### Band gap, density and mean nearest-neighbour distance of crystals that contain iodine

The table below lists the band gap, density and mean nearest-neighbour distance of 17 crystals that contain iodine, calculated with PBE in Quantum ESPRESSO.

```
crystal      structure  band gap (eV)  density (g/cm³)  mean nearest-neighbour distance (Å)
K2IF            P4/mmm          3.991             2.54                                 3.32
K2CaIN          P4/mmm          0.000             2.74                                 2.83
RbNaHI            P4mm          3.296             2.79                                 2.69
Cs4SnPI3         P-6m2          0.000             3.35                                 3.49
RbI          rock salt          3.772             3.36                                 3.74
NaI          CsCl type          2.272             3.71                                 3.52
CaNiPI             R3m          0.000             3.89                                 2.65
CsI3              Pnma          1.861             3.99                                 3.19
Cs3IO         P6_3/mmc          1.586             4.12                                 3.11
Cs3SbAsI9         P3m1          1.556             4.35                                 3.19
Cs2TeI6          Fm-3m          1.390             4.36                                 3.26
Cs4Sn3PbI12       I4/m          0.857             4.40                                 3.34
BaSr3I4F4         I4mm          4.277             4.42                                 2.85
Rb2WI6           Fm-3m          0.000             4.84                                 3.05
CuAgHgI4          P222          0.564             5.59                                 2.70
CdHgAsI            R3m          0.000             6.04                                 2.72
TlI          rock salt          2.220             6.12                                 3.55
```

The density and the band gap show no clear relation in this table. Compare Cs3SbAsI9 and BaSr3I4F4. Their densities are close (4.35 g/cm³ and 4.42 g/cm³), while their band gaps are not (1.556 eV and 4.277 eV). Of all entries, TlI has the highest density (6.12 g/cm³) and K2IF the lowest (2.54 g/cm³). Volumes calculated with PBE are usually slightly larger than measured ones, so the densities come out slightly too low.